### Crystals of three elements: calculated mean nearest-neighbour distance and minimum direct gap

We calculated the mean nearest-neighbour distance and minimum direct gap of 14 crystals of three elements using r2SCAN as implemented in the unnamed code, and the results are collected in the following table. The column of mean atomic masses is derived from the formulas and is not a result of the calculations.

```
crystal  structure  mean nearest-neighbour distance (Å)  minimum direct gap (eV)  mean atomic mass (u)
NaLiSe2       P3m1                               2.6583                     0.72                    47
AlB2Sb3     C222_1                               2.3589                     0.52                    69
Sc4GaN5       C2/m                               2.2050                     1.65                    32
ZrHf2O6      P-3m1                               2.1889                     4.19                    60
AlIn2N3       C2/m                               2.1401                     1.74                    50
MgMoN2    P6_3/mmc                               2.1258                     1.79                    37
Sc2GaN3      P-6m2                               2.0871                     1.22                    34
GaInN2       P-3m1                               2.0711                     1.11                    53
MgRh2O4     spinel                               2.0149                     1.59                    42
ScGa3N4      P-43m                               1.9781                     2.92                    39
LuNbO4      I4_1/a                               1.9442                     4.30                    55
VAlO4         Cmmm                               1.8617                     0.49                    24
B4P3N          R3m                               1.8181                     1.14                    19
SnSiO4        C2/m                               1.6894                     3.38                    35
```

Within this table, the mean nearest-neighbour distance and the minimum direct gap show no clear relation to each other. The mean nearest-neighbour distance of Sc4GaN5 (2.2050 Å) is close to that of ZrHf2O6 (2.1889 Å), yet the two differ markedly in minimum direct gap, with 1.65 eV against 4.19 eV.